### The densities of states near the Fermi level of crystals that contain nickel from calculation

I ran LDA calculations in GPAW for 11 crystals that contain nickel, and the table gives their densities of states near the Fermi level. Before these calculations, I relaxed the crystal structures with rev-vdW-DF2. The mean atomic mass in the table is not a result of the calculations. It follows from the formula of each crystal.

```
crystal              DOS within 0.2 eV of the Fermi level (states/eV per atom)  mean atomic mass (u)
CrNi2Se4 (P-42m)                                                          1.07                 69.32
NiSe (zinc blende)                                                        1.02                 68.83
Ni2AsCl (P4mm)                                                            0.80                 56.94
NiPb2N2 (I4/mmm)                                                          0.70                100.22
Ni2AsPSe6 (Cm)                                                            0.70                 69.71
NiSe (R3m)                                                                0.56                 68.83
Ni2SI2O (Pmm2)                                                            0.55                 69.87
NiCuO4 (Amm2)                                                             0.53                 31.04
Ni2SbTe2 (P6_3/mmc)                                                       0.52                 98.87
ZnNiN2Cl2 (Amm2)                                                          0.42                 37.16
CrNiAs2Se6 (C2)                                                           0.28                 73.44
```

I see no clear connection between the mean atomic mass and the density of states near the Fermi level of these crystals. At the top of the density of states near the Fermi level range is CrNi2Se4 with 1.07 states/eV per atom, and at the bottom is CrNiAs2Se6 with 0.28 states/eV per atom. Although CrNi2Se4 and Ni2SI2O match closely in mean atomic mass (69.32 u against 69.87 u), their density of states near the Fermi level is clearly different (1.07 states/eV per atom against 0.55 states/eV per atom). Calculations of this kind do not show whether all of these crystals can be made, and some of them exist only on paper.